The table lists shear modulus and volume per atom for 17 crystals that contain zirconium, all calculated with PET-OMAD-S in UPET.

| crystal | shear modulus (GPa) | volume per atom (Å³) |
|---|---|---|
| ZrW2MoN4 (P2/m) | 188 | 10.4 |
| ZrNb2Mo3N6 (P3m1) | 176 | 10.4 |
| Zr2Hf2C3N (I4/mmm) | 161 | 12.2 |
| Zr2HfTiN4 (Imma) | 140 | 11.1 |
| ZrHf2N4 (R3m) | 122 | 13.1 |
| ZrHfSi4 (P-1) | 93 | 16.1 |
| ZrTaSi (Fmmm) | 91 | 17.1 |
| ZrPd3 (Cu3Au type) | 85 | 15.6 |
| ZrTiSiGe (Pm) | 81 | 16.4 |
| ZrSiN2 (P4/mmm) | 79 | 11.1 |
| Zr3AlN (Cmcm) | 76 | 17.1 |
| ZrTiMo2Si4 (Pmm2) | 66 | 15.5 |
| LiZr4CuSb6 (I-42m) | 42 | 21.7 |
| Zr4ZnPt (C2/m) | 37 | 19.5 |
| BaZrAg2Sb4 (P4mm) | 26 | 25.3 |
| ZrHfPb4 (P-1) | 20 | 24.7 |
| ZrHfV4 (Cm) | 6 | 15.8 |

ZrW2MoN4 has the highest shear modulus, at 188 GPa. ZrHfV4 has the lowest, at 6 GPa. On the whole, crystals with a higher shear modulus have a smaller volume per atom, though not without exception. Against the trend, ZrTaSi has a volume per atom of 17.1 Å³, larger than the 15.5 Å³ of ZrTiMo2Si4, even though its shear modulus of 91 GPa is higher than the 66 GPa of ZrTiMo2Si4.